## Calculated minimum direct gaps of crystals of two elements

Using sX-LDA as implemented in VASP, we computed the minimum direct gaps of 17 crystals of two elements. The table below summarizes these values. Before these calculations, the structures had been relaxed with r2SCAN. The column for mean atomic mass is derived from each formula and does not depend on the calculations.

```
crystal     structure  mean atomic mass (u)  minimum direct gap (eV)
HgTe           P3_221                 164.1                     1.03
HgSe           P3_221                 139.8                     1.40
HgS          P4_2/mnm                 116.3                     0.33
MgTe         P4_2/mnm                  76.0                     2.65
InN               R3m                  64.4                     0.17
Rb2O     antifluorite                  62.3                     2.94
AlAs      zinc blende                  51.0                     2.47
AlAs         P4_2/mnm                  51.0                     1.94
ZnS         rock salt                  48.7                     3.16
Y2O3            P-3m1                  45.2                     5.70
K2O      antifluorite                  31.4                     3.19
Ca2C     antifluorite                  30.7                     0.53
CaF2         P6_3/mmc                  26.0                     8.37
CaF2         fluorite                  26.0                     9.63
CaF2           rutile                  26.0                     8.92
MgC2           rutile                  16.1                     3.53
Be2C     antifluorite                  10.0                     4.87
```

There is a broad tendency for the mean atomic mass to be lower in crystals whose minimum direct gap is larger. An exception is Rb2O: its minimum direct gap is larger than that of Ca2C (2.94 eV against 0.53 eV), yet its mean atomic mass is higher (62.3 u against 30.7 u).